Computed distance to the site's neighbours and change in volume per atom for a set of niobium-doped crystals

Using UPET with PET-OMat-S, I calculated the distance to the site's neighbours and change in volume per atom of 15 niobium-doped crystals, and these are the values.

| crystal | crystal structure | defect | mean distance to neighbours (Å) | change in volume (%) |
|---|---|---|---|---|
| HfMo2 | cubic Laves | Nb-doped, cell of 24 atoms | 3.1575 | −0.52 |
| WS3 | ReO3 type | Nb-doped, cell of 32 atoms | 2.3851 | 1.01 |
| ScTiH4 | R-3m | Nb-doped, cell of 24 atoms | 1.9744 | 0.91 |
| HfO2 | P2_1/c | Nb-doped, cell of 24 atoms | 2.1404 | −0.21 |
| Zr4HfO10 | I4/m | Nb-doped, cell of 60 atoms | 2.1641 | −0.28 |
| HfGeO4 | I4_1/a | Nb-doped, cell of 24 atoms | 2.1855 | −0.52 |
| WMo3N4 | P-3m1 | Nb-doped, cell of 32 atoms | 2.2418 | 0.55 |
| Bi2SeO2 | I4/mmm | Nb-doped, cell of 25 atoms | 2.0629 | −1.97 |
| HfTi2Pt4Sb4 | I-42m | Nb-doped, cell of 44 atoms | 2.6820 | 0.32 |
| PbO2 | Pa-3 | Nb-doped, cell of 48 atoms | 2.0456 | −1.01 |
| Co3Rh | Cu3Au type | Nb-doped, cell of 32 atoms | 2.5980 | 0.54 |
| WO3 | P4/ncc | Nb-doped, cell of 32 atoms | 1.9668 | 1.20 |
| TaCo2 | cubic Laves | Nb-doped, cell of 24 atoms | 2.8184 | 0.01 |
| HfSiC2 | R3m | Nb-doped, +2.25% biaxial strain in the (0001) plane, cell of 28 atoms | 2.0657 | −0.69 |
| Ba2ZrTiO6 | Fm-3m | Nb-doped, cell of 40 atoms | 2.0278 | 1.23 |

Nb-doped Ba2ZrTiO6 has the largest change in volume per atom in the table (1.23 %), and Nb-doped Bi2SeO2 has the smallest change in volume per atom (−1.97 %). The distance to the site's neighbours and the change in volume per atom do not appear to be related in any clear way here. With a distance to the site's neighbours of 2.0657 Å for Nb-doped HfSiC2 and 2.0278 Å for Nb-doped Ba2ZrTiO6, the two are close, yet the change in volume per atom differs clearly: −0.69 % against 1.23 %.